Density of states near the Fermi level and substitution energy for a set of silver-doped crystals

Listed below are the calculated density of states near the Fermi level and substitution energy of 16 silver-doped crystals. The calculations were done with r2SCAN in VASP 6.6.1.

\begin{tabular}{lrrrr}
\hline
crystal & crystal structure & defect & DOS within 0.4 eV of the Fermi level (states/eV per atom) & substitution energy (eV) \\
\hline
MoN & P6\_3/mmc & Ag-doped, cell of 32 atoms & 0.4 & 4.19 \\
RuSi & CsCl type & Ag-doped, cell of 32 atoms & 0.3 & 4.19 \\
MoP2 & Cmc2\_1 & Ag-doped, cell of 36 atoms & 0.2 & 4.10 \\
Zr3Ti2Si3 & P6\_3/mcm & Ag-doped, cell of 32 atoms & 0.6 & 2.30 \\
BaPtSi3 & I4mm & Ag-doped, cell of 25 atoms & 0.3 & 2.14 \\
MnAl2FeRh4 & P4/mmm & Ag-doped, cell of 32 atoms & 0.3 & 2.14 \\
Pt2Si & I4/mmm & Ag-doped, cell of 24 atoms & 0.3 & 1.82 \\
TiAu & P4/nmm & Ag-doped, cell of 32 atoms & 0.5 & 0.81 \\
SrNi2Ge & P6\_3/mmc & Ag-doped, cell of 32 atoms & 0.6 & 0.75 \\
Cu3Ge & P6\_3/mmc & Ag-doped, cell of 24 atoms & 0.3 & 0.62 \\
Cu & fcc & Ag-doped, cell of 27 atoms & 0.3 & 0.54 \\
PtSi & Pnma & Ag-doped, cell of 32 atoms & 0.2 & 0.50 \\
WN & WC type & Ag-doped, cell of 36 atoms & 0.4 & 0.31 \\
Ba2MgGa7 & P-4m2 & Ag-doped, cell of 40 atoms & 0.3 & 0.29 \\
NaZnSb & P4/nmm & Ag-doped, cell of 24 atoms & 0.1 & 0.21 \\
LaMg2 & cubic Laves & Ag-doped, cell of 24 atoms & 0.9 & -0.20 \\
\hline
\end{tabular}

The substitution energy does not follow the density of states near the Fermi level in any obvious way here.

Defect energies are for neutral defects, with atoms exchanged with the pure elements.